Take 16 crystals of space group F-43m. Their density, elastic constant C11, minimum optical phonon frequency and mean nearest-neighbour distance, as listed below, were obtained from PET-MAD-S 1.6 calculations in UPET 0.3.1.

```
crystal     density (g/cm³)  C11 (GPa)  min. optical phonon at Γ (cm⁻¹)  mean nearest-neighbour distance (Å)
BaLi4La                2.80         21                               71                                 3.32
CaHg5                 10.79         34                              −40                                 3.23
Mg2TlCd                6.45         21                               72                                 3.13
MgCdAuSn               8.84         33                               30                                 3.02
Mg2AuSn                7.35         14                               30                                 2.99
LuYZnOs               10.83        131                               97                                 2.96
CaLiGa2                4.10         65                              121                                 2.91
LiIn2Cu                6.79         42                               30                                 2.88
MgZrAlIr               8.28        178                              128                                 2.79
Mg2AlPd                4.59         95                              121                                 2.78
TiAlAgPd               7.65        132                              147                                 2.73
TiAgPdSi               8.01        158                              149                                 2.69
Cu4AuSn               11.14        155                               34                                 2.61
LiLu4AlSe8             6.31         82                               52                                 2.55
TiCu4Ag                8.67        196                               87                                 2.54
InBTeF4                5.11         50                               37                                 1.89
```

The mean nearest-neighbour distance and the elastic constant C11 tend to go opposite ways. A larger mean nearest-neighbour distance usually comes with a lower elastic constant C11. There can be exceptions. Compare MgZrAlIr with InBTeF4. The mean nearest-neighbour distance is 2.79 Å for MgZrAlIr and 1.89 Å for InBTeF4. The elastic constant C11 is 178 GPa for MgZrAlIr and 50 GPa for InBTeF4. So here the trend breaks, since the elastic constant C11 of MgZrAlIr is higher. TiCu4Ag has the highest elastic constant C11 here, 196 GPa. Mg2AuSn has the lowest, 14 GPa. Group the crystals. The 3 that contain silver have a mean elastic constant C11 of 162 GPa. The remaining ones have a mean of 71 GPa. Compare MgZrAlIr and Mg2AlPd. Their mean nearest-neighbour distance is nearly the same, 2.79 Å and 2.78 Å. Their elastic constant C11 is clearly different, 178 GPa and 95 GPa. Here is how to read a minus sign in this table. It marks an imaginary phonon frequency. An imaginary frequency means the structure is not stable in this form.